Effective hole mass and minimum direct gap for a set of crystals that contain tellurium

We start with a table of 10 crystals that contain tellurium. Its columns show the effective hole mass and minimum direct gap, each calculated with GPAW at the GLLB-SC level. A separate method, r2SCAN, was used to relax the crystal structures before these calculations were run.

```
crystal           hole mass (mₑ)  minimum direct gap (eV)
Mg4TeSe3 (P-43m)           0.585                    4.269
Ca2MgTe3 (P-3m1)           0.425                    4.020
SrCa2Te3 (P-3m1)           0.406                    4.109
SrMgTe2 (R-3m)             0.384                    3.877
Mg2TeSe (R-3m)             0.364                    2.672
MgPbTeSe (R3m)             0.324                    1.831
Ge5Te4S (Cm)               0.313                    1.054
Cd6TeSe3S2 (Pm)            0.310                    1.088
ZnTe (P3m1)                0.220                    1.961
Ge4SnTe5 (Cm)              0.194                    0.820
```

Of the crystals in the table, Mg4TeSe3 has the largest effective hole mass, at 0.585 mₑ, and Ge4SnTe5 has the smallest, at 0.194 mₑ. The effective hole mass and the minimum direct gap tend to rise together in this table, although not without exception. Compare Ge5Te4S with ZnTe. Although Ge5Te4S has the larger effective hole mass of the two (0.313 mₑ and 0.220 mₑ), its minimum direct gap of 1.054 eV is smaller than the 1.961 eV of ZnTe.